## Minimum direct gap and volume per atom, computed for crystals of three elements

The following table gives minimum direct gap and volume per atom for 6 crystals of three elements, as calculated by tblite at the GFN1-xTB level. The column for mean atomic mass is computed from the formula alone.

| crystal | minimum direct gap (eV) | mean atomic mass (u) | volume per atom (Å³) |
|---|---|---|---|
| B2AsP (Cm) | 2.244 | 31.88 | 12.53 |
| W2SeS3 (Pm) | 1.970 | 90.47 | 17.39 |
| W4SeS7 (Cm) | 1.905 | 86.56 | 17.26 |
| Cu4Br3Cl (Pm-3m) | 1.774 | 66.17 | 19.09 |
| Si2PbN4 (Cc) | 1.639 | 45.63 | 12.37 |
| GeSnC14 (Imm2) | 1.225 | 22.47 | 7.46 |

A higher mean atomic mass mostly goes with a larger volume per atom. One exception: mean atomic mass is 90.47 u for W2SeS3 and 66.17 u for Cu4Br3Cl, while volume per atom is 17.39 Å³ for W2SeS3 and 19.09 Å³ for Cu4Br3Cl, so the volume per atom of W2SeS3 is smaller despite its higher mean atomic mass. The largest value of volume per atom belongs to Cu4Br3Cl (19.09 Å³), the smallest to GeSnC14 (7.46 Å³).